The table below lists the gap between filled and empty levels and change in volume per atom of 11 point defects in crystals that contain vanadium. I calculated all values with PBEsol in the unnamed code.

| crystal | crystal structure | defect | gap between filled and empty levels (eV) | change in volume (%) |
|---|---|---|---|---|
| Ta3VO10 | Pm | 10% N | 0.000 | 0.9 |
| MgVO2 | C2/m | Sr-doped, cell of 32 atoms | 0.000 | 4.5 |
| MgVO3 | Cmcm | Fe-doped, cell of 40 atoms | 0.000 | 0.2 |
| VGaSe4 | I-4 | 20% Cd | 0.000 | 0.7 |
| ZrVF6 | Fm-3m | W-doped, cell of 32 atoms | 0.000 | 1.7 |
| LiVMnO4 | Cmcm | 4.17% N | 0.110 | -1.0 |
| VFeBi | half-Heusler | Ta-doped, cell of 24 atoms | 0.285 | 1.1 |
| BiVO4 | I4_1/a | Ge-doped, cell of 24 atoms | 0.286 | -1.4 |
| Na3VO4 | I-42m | Mo-doped, +2.4% biaxial strain in the (001) plane, cell of 32 atoms | 0.317 | -0.1 |
| NbVO5 | Cc | 10% N | 0.466 | 1.0 |
| ScVO4 | I4_1/amd | Nb-doped, cell of 36 atoms | 2.724 | 1.8 |

The gap between filled and empty levels and change in volume per atom columns show no clear relation to each other.